Calculations with UPET at the PET-MAD-S 1.6 level supply the lattice parameter a and lattice parameter b of the 12 crystals of space group Immm that contain nitrogen assembled in the table.

```
crystal,a (Å),b (Å)
Al2BN3,2.6778,4.099
AlGa2N3,2.9359,4.159
ZrMo4N5,3.0201,4.243
Nb4MoN5,3.0800,4.339
AlIn2N3,3.1289,4.516
TaNb2N3,3.1314,4.335
Y2Ga3N5,3.1633,4.684
Sc6InN7,3.1910,4.509
Sc4InN5,3.2001,4.524
ZrHf4N5,3.2135,4.543
Sc2InN3,3.2230,4.557
Zr3Hf2Si2N3,3.3998,5.017
```

In most of these crystals a larger lattice parameter a is matched by a larger lattice parameter b, although this holds as a tendency rather than a rule. A counterexample is provided by Sc4InN5, whose lattice parameter a is larger than that of Y2Ga3N5 (3.2001 Å against 3.1633 Å) while its lattice parameter b is smaller (4.524 Å against 4.684 Å).

The 3 crystals that contain aluminium have a mean lattice parameter a of 2.9142 Å, compared with 3.1802 Å for the remainder. The lattice parameter a spans the range from 2.6778 Å for Al2BN3 to 3.3998 Å for Zr3Hf2Si2N3.